## Point defects in crystals that contain magnesium: defect formation energy, maximum shift of a host atom and outward shift of the neighbours

The following values of defect formation energy, maximum shift of a host atom and outward shift of the neighbours were obtained by calculation for 15 point defects in crystals that contain magnesium. All calculations used PET-MAD-S 1.6 as implemented in UPET 0.3.1.

| crystal | crystal structure | defect | defect formation energy (eV) | max. shift of a host atom (Å) | mean outward shift of neighbours (Å) |
|---|---|---|---|---|---|
| Mg5ZnCdSe7 | Imm2 | Mg vacancy (site 3 of 5), cell of 27 atoms | 4.34 | 0.20 | 0.06 |
| MgZnTe2 | P3m1 | Te vacancy (next to 3 Mg and 1 Zn), cell of 35 atoms | 3.70 | 0.66 | −0.24 |
| Mg2ZnCdO4 | P4/mmm | Cd-on-Mg antisite, cell of 32 atoms | 3.23 | 0.13 | 0.12 |
| MgPtSb | half-Heusler | Sb-on-Pt antisite, cell of 24 atoms | 2.84 | 0.24 | 0.24 |
| BaMg4Si3 | P4/mmm | Si vacancy (8-fold site), cell of 31 atoms | 2.00 | 0.05 | −0.05 |
| MgPb2SeS2 | Immm | Pb vacancy, cell of 29 atoms | 1.94 | 0.14 | 0.07 |
| MgSnAs2 | R3m | As vacancy (next to 3 Mg and 1 Sn), cell of 27 atoms | 1.17 | 0.42 | 0.02 |
| Mg | hcp | Mg vacancy, cell of 35 atoms | 0.93 | 0.03 | −0.03 |
| Mg14AgSb | P-6m2 | Mg vacancy (next to 2 Ag and 10 Mg), cell of 31 atoms | 0.76 | 0.42 | −0.07 |
| Mg4AlSb | R-3m | Sb-on-Mg antisite (10-fold site), cell of 24 atoms | 0.55 | 0.12 | 0.04 |
| MgSn2Pb3Se6 | P3m1 | Sn vacancy (site 1 of 2), cell of 35 atoms | 0.51 | 0.14 | 0.07 |
| MgAg3 | I4/mmm | Mg-on-Ag antisite (site 1 of 2), cell of 32 atoms | 0.45 | 0.10 | 0.01 |
| Mg2Cd3Ag3 | P-6m2 | Ag-on-Mg antisite (site 2 of 2), cell of 24 atoms | 0.37 | 0.04 | −0.01 |
| LiMg2Pt | R-3m | Mg-on-Li antisite, +2% biaxial strain in the (111) plane, cell of 32 atoms | 0.29 | 0.08 | 0.07 |
| MgCdSeS | P3m1 | Se-on-S antisite, cell of 36 atoms | 0.28 | 0.10 | 0.09 |

The values of the defect formation energy and of the outward shift of the neighbours appear unrelated in this table. The largest outward shift of the neighbours in the table is that of the Sb-on-Pt antisite in MgPtSb, at 0.24 Å, and the smallest is that of the Te vacancy in MgZnTe2, at −0.24 Å. The defects considered carry no charge, and the pure elements serve as the reference for added or removed atoms.